Calculated electron affinity, band gap and ionisation energy of films that contain gallium

Each row of the table is one of 15 films that contain gallium. The electron affinity, band gap and ionisation energy are given for each. The calculations used LDA and were run in Quantum ESPRESSO 7.5.

\begin{tabular}{lrrrrr}
\hline
crystal & crystal structure & film & electron affinity (eV) & band gap (eV) & ionisation energy (eV) \\
\hline
La2AlGaO6(11-20) & R-3 & 5.4 Å & 2.89 & 3.3 & 6.2 \\
Ga3As2N(11-20) & P3m1 & 3.7 Å & 3.68 & 2.1 & 5.7 \\
AlGa4P5(11-20) & R3m & 3.8 Å & 4.04 & 1.8 & 5.8 \\
GaN(110) & zinc blende & 6.3 Å & 4.38 & 1.7 & 6.1 \\
Al2Ga2InP5(100) & Imm2 & 7.8 Å & 4.48 & 1.0 & 5.5 \\
GaAl3As4(11-20) & R3m & 8.0 Å & 4.45 & 1.0 & 5.4 \\
GaAlP2(100) & P-4m2 & 17.3 Å & 4.70 & 0.9 & 5.6 \\
Al2Ga2In2SbAs5(11-20) & – & 8 Å, Sb at the surface & 4.22 & 0.9 & 5.1 \\
GaInN2(11-20) & P3m1 & 6.6 Å & 4.84 & 0.9 & 5.7 \\
Al2Ga2In2As5N(11-20) & – & 8 Å, N at the surface & 4.41 & 0.9 & 5.3 \\
Ga2SbP(11-20) & – & 8 Å, Sb at the surface & 4.25 & 0.8 & 5.0 \\
GaInAsN(11-20) & R3m & 7.4 Å & 4.71 & 0.5 & 5.2 \\
Sc3Ga2N5(100) & C2/m & 3.5 Å & 4.92 & 0.3 & 5.2 \\
AlGaInAs3(11-20) & P3m1 & 6.1 Å & 5.04 & 0.3 & 5.3 \\
GaCu2BSe4(100) & I-4 & 10.7 Å & 5.26 & 0.2 & 5.5 \\
\hline
\end{tabular}

For La2AlGaO6(11-20) the ionisation energy is 6.2 eV. No crystal in the table goes above that. For Ga2SbP(11-20) it is 5.0 eV, and none goes below. There is a trend here. As the ionisation energy goes up, the band gap tends to go up too. Expect some exceptions. Here is a case that breaks the rule. GaCu2BSe4(100) has an ionisation energy of 5.5 eV, Al2Ga2In2SbAs5(11-20) one of 5.1 eV. So the ionisation energy is higher for GaCu2BSe4(100). Its band gap is 0.2 eV, though, and that is smaller than 0.9 eV for Al2Ga2In2SbAs5(11-20).